## Calculated minimum direct gaps for crystals of space group Fm-3m

I ran LDA calculations in Quantum ESPRESSO 7.5 on 10 crystals of space group Fm-3m, and the table below collects their minimum direct gaps. I used structures that had already been relaxed with r2SCAN. Unlike the other columns, the mean atomic mass follows from the formula alone.

```
crystal     mean atomic mass (u)  minimum direct gap (eV)
Rb2TiCl6                    47.9                      2.0
Cs2SnPbBr6                 107.1                      0.9
Na2PtH6                     27.5                      4.1
Ca2ZrPbO6                   47.5                      2.8
Rb2SnCl6                    55.8                      2.3
Sr2ZrSnO6                   48.1                      4.1
ZrSnPb2O6                   72.0                      2.5
Cs2ZrI6                    124.3                      1.7
CsTlBr3                    115.4                      1.0
Rb2SeCl6                    51.4                      2.6
```

The 3 crystals that contain caesium have a mean minimum direct gap of 1.2 eV. The others average 2.9 eV. On the whole, a larger minimum direct gap mostly comes with a lower mean atomic mass here. ZrSnPb2O6 and Rb2TiCl6 do not fit the tendency. With 2.5 eV against 2.0 eV, ZrSnPb2O6 has the larger minimum direct gap, while its mean atomic mass of 72.0 u is higher than the 47.9 u of Rb2TiCl6.